### Calculated band gaps for crystals that contain nitrogen

The table lists the band gaps of 7 crystals that contain nitrogen, calculated with LDA in CP2K 2026.2. The geometries used here come from earlier relaxations with HSE06. No calculation is needed for the mean atomic mass, since the formula determines it. LDA usually gives band gaps that are smaller than the measured ones.

```json
[
  {"crystal": "HgCN2", "structure": "R-3m", "mean atomic mass (u)": 60.2, "band gap (eV)": 0.589},
  {"crystal": "CdHgC2N4", "structure": "P-3m1", "mean atomic mass (u)": 49.1, "band gap (eV)": 0.924},
  {"crystal": "ZnCN2", "structure": "R-3m", "mean atomic mass (u)": 26.4, "band gap (eV)": 2.038},
  {"crystal": "MgZnC2N4", "structure": "P2/m", "mean atomic mass (u)": 21.2, "band gap (eV)": 1.951},
  {"crystal": "MgCN2", "structure": "R-3m", "mean atomic mass (u)": 16.1, "band gap (eV)": 3.815},
  {"crystal": "CdCN2", "structure": "R-3m", "mean atomic mass (u)": 38.1, "band gap (eV)": 2.185},
  {"crystal": "Y3Sc2AlN6", "structure": "C2/m", "mean atomic mass (u)": 39.0, "band gap (eV)": 0.149}
]
```

There is a tendency for the band gap to be smaller when the mean atomic mass is higher. CdCN2 and MgZnC2N4 run counter to this tendency. The mean atomic mass of CdCN2 (38.1 u) exceeds that of MgZnC2N4 (21.2 u), whereas the band gap of CdCN2 (2.185 eV) is larger than that of MgZnC2N4 (1.951 eV). The band gap is largest for MgCN2, at 3.815 eV, and smallest for Y3Sc2AlN6, at 0.149 eV. Replacing one element down its group does not move the band gap consistently: ZnCN2 2.038 eV, CdCN2 2.185 eV, HgCN2 0.589 eV.